A comparison of density, formation energy and maximum zone-centre phonon frequency without LO shift across crystals of space group P6_3/mmc that contain tellurium

The following table lists 7 crystals of space group P6_3/mmc that contain tellurium together with their density, formation energy and maximum zone-centre phonon frequency without LO shift, values that were obtained from PET-OMat-S calculations carried out in UPET.

\begin{tabular}{lrrr}
\hline
crystal & density (g/cm³) & formation energy (eV/atom) & max. phonon at Γ, no LO shift (cm⁻¹) \\
\hline
BaZrTe3 & 5.78 & -1.18 & 220 \\
SrZrTe3 & 5.52 & -1.03 & 223 \\
CaZrTe3 & 5.20 & -0.85 & 228 \\
CaTaTe3 & 6.67 & -0.54 & 165 \\
ZrPbTe3 & 6.81 & -0.39 & 226 \\
AlInTe3 & 5.36 & -0.20 & 289 \\
TaPbTe3 & 8.43 & -0.10 & 169 \\
\hline
\end{tabular}

As a rough tendency, rather than a strict rule, the density is lower for those crystals whose maximum zone-centre phonon frequency without LO shift is higher. The comparison between ZrPbTe3 and BaZrTe3 does not fit this picture. The maximum zone-centre phonon frequency without LO shift of ZrPbTe3 is 226 cm⁻¹, higher than the 220 cm⁻¹ of BaZrTe3, but the density of ZrPbTe3 is higher, at 6.81 g/cm³ compared with 5.78 g/cm³. Although the maximum zone-centre phonon frequency without LO shift of CaZrTe3 (228 cm⁻¹) is almost identical to that of ZrPbTe3 (226 cm⁻¹), the two differ markedly in density, with 5.20 g/cm³ against 6.81 g/cm³. Each step down the group in the series CaZrTe3 5.20 g/cm³, SrZrTe3 5.52 g/cm³, BaZrTe3 5.78 g/cm³ brings an increase in the density. Averaging the density separately gives 5.83 g/cm³ for the 4 crystals that contain zirconium and 6.82 g/cm³ for the rest of the table.